# Computed band gaps for a set of crystals of space group R-3m

Using the unnamed code with r2SCAN+D4, we calculated the band gaps of 6 crystals of space group R-3m. The table summarizes the values. The mean atomic mass column follows from the chemical formula and does not depend on the calculations.

| crystal | band gap (eV) | mean atomic mass (u) |
|---|---|---|
| MgCl2 | 6.4 | 32 |
| MnBr2 | 2.5 | 72 |
| NiCl2 | 2.2 | 43 |
| NiI2 | 1.0 | 104 |
| Al4C3 | 1.7 | 21 |
| PbI2 | 2.7 | 154 |

Of the crystals in the table, MgCl2 has the largest band gap, at 6.4 eV, and NiI2 has the smallest, at 1.0 eV. There is no clear connection between the mean atomic mass and the band gap of these crystals.